This table covers 17 gallium-doped crystals. For each crystal it gives the distance to the site's neighbours, change in volume per atom and substitution energy. The values come from calculations with r2SCAN+rVV10, run in the unnamed code.

```
crystal      crystal structure                                                                defect  mean distance to neighbours (Å)  change in volume (%)  substitution energy (eV)
SnSb2Te4                  R-3m                                            Ga-doped, cell of 28 atoms                            3.039                −2.432                      0.25
In2O3                     R-3c                                            Ga-doped, cell of 30 atoms                            2.042                −2.169                     −0.26
Sr2SnO4                   Cmce                                            Ga-doped, cell of 28 atoms                            1.981                −2.008                      1.64
Ba2SrTi3O9                P4mm                                            Ga-doped, cell of 30 atoms                            2.006                −0.602                      6.14
ZnAg2GeTe4                 I-4                                            Ga-doped, cell of 32 atoms                            2.618                −0.349                     −0.57
NiMoO4                    P2/c                                            Ga-doped, cell of 24 atoms                            1.982                −0.215                     −1.32
InSe                       R3m                                            Ga-doped, cell of 28 atoms                            2.616                −0.130                      3.27
Si2Ge                    P-3m1  Ga-doped, −1.2% biaxial strain in the (0001) plane, cell of 54 atoms                            2.374                 0.209                      0.35
AlAs                 NiAs type                                            Ga-doped, cell of 48 atoms                            2.646                 0.259                      0.77
Ti3NbSi2Ge2                 Pm                                            Ga-doped, cell of 32 atoms                            2.823                 0.277                      0.20
Mg2InAgS4                I-42m                                            Ga-doped, cell of 40 atoms                            2.417                 0.313                      2.96
HfSiC2                    P3m1                                            Ga-doped, cell of 72 atoms                            2.110                 0.397                      1.84
FeSi                 CsCl type                                            Ga-doped, cell of 32 atoms                            2.404                 0.606                      0.49
ThRh2Si2                I4/mmm                                            Ga-doped, cell of 25 atoms                            2.496                 0.730                      0.60
Co                         hcp                                            Ga-doped, cell of 36 atoms                            2.501                 1.097                     −0.16
In2Si2O7                  C2/m                                            Ga-doped, cell of 44 atoms                            1.820                 1.614                      5.96
AgBC4N4                  P-43m                                            Ga-doped, cell of 40 atoms                            1.944                 5.312                      1.19
```

No crystal in the table has a change in volume per atom above that of Ga-doped AgBC4N4, which is 5.312 %. None has a change in volume per atom below that of Ga-doped SnSb2Te4, which is −2.432 %. Knowing the change in volume per atom of a crystal here says little about its substitution energy. The 3 crystals that contain silver have a mean change in volume per atom of 1.759 %. The remaining crystals have a mean of −0.169 %. Every defect is neutral. The pure elements serve as the source and sink of the exchanged atoms.